Listed below are 9 crystals that contain calcium with their linear thermal expansion coefficient at 300 K, Grüneisen parameter, heat capacity at 300 K and c-axis lattice thermal conductivity at 300 K, each worked out in UPET 0.3.1 with PET-OMAD-S.

```
crystal	linear thermal expansion at 300 K (×10⁻⁶/K)	Grüneisen parameter at 300 K	isobaric heat capacity at 300 K (J/(K·mol of atoms))	c-axis lattice thermal conductivity at 300 K (W/(m K))
Ca2AsI (R-3m)	24	1.604	24.85	1.20
CaCd2As2 (P-3m1)	15	1.431	24.57	2.00
CaZn2As2 (P-3m1)	16	1.508	24.31	3.10
CaMg2Sb2 (P-3m1)	16	1.356	24.14	4.49
CaZn2P2 (P-3m1)	12	1.199	23.20	4.49
CaCdF4 (P4/mmm)	19	1.934	23.00	3.28
Ca2ZnN2 (I4/mmm)	10	1.116	21.21	10.09
CaMgO2 (R-3m)	12	1.572	20.53	15.87
CaSnB2O6 (R-3)	6	0.904	16.21	6.86
```

The c-axis lattice thermal conductivity at 300 K ranges from 1.20 W/(m K) for Ca2AsI up to 15.87 W/(m K) for CaMgO2. On the whole, crystals with a higher c-axis lattice thermal conductivity at 300 K have a lower heat capacity at 300 K, though not every pair follows this. Not every crystal fits, though. CaMg2Sb2 has a higher c-axis lattice thermal conductivity at 300 K than CaCdF4 (4.49 W/(m K) against 3.28 W/(m K)), yet a higher heat capacity at 300 K (24.14 J/(K·mol of atoms) against 23.00 J/(K·mol of atoms)). If we split the table, the 3 crystals that contain arsenic come to a mean c-axis lattice thermal conductivity at 300 K of 2.10 W/(m K), against 7.51 W/(m K) for all others.